The minimum direct gap, volume per atom, density and effective electron mass of crystals of four elements

For this report, the minimum direct gap, volume per atom, density and effective electron mass of 6 crystals of four elements were calculated with r2SCAN+rVV10 using VASP, and the results are collected in the following table.

```
crystal    structure  minimum direct gap (eV)  volume per atom (Å³)  density (g/cm³)  electron mass (mₑ)
LiMgBO3         C2/c                     5.54                   8.9            2.815                0.53
MgSnP2S6          C2                     2.45                  22.7            2.904                0.82
NaMgBO3         C2/c                     4.68                   9.7            3.018                0.47
InB5P3N3        Amm2                     0.69                  13.5            3.106                0.17
Sb2TeSeS         R3m                     0.55                  27.9            5.734                0.79
TaPb2BiO6       Pmm2                     1.79                  16.5            9.041                0.54
```

There is a tendency in the table for a larger effective electron mass to go together with a larger volume per atom, even if not every crystal fits it. An example that breaks the trend is LiMgBO3, whose effective electron mass of 0.53 mₑ is larger than the 0.17 mₑ of InB5P3N3, but whose volume per atom of 8.9 Å³ is smaller than the 13.5 Å³ of InB5P3N3.

This type of calculation does not reveal whether each of these crystals can be made, and some of them have only been proposed on paper.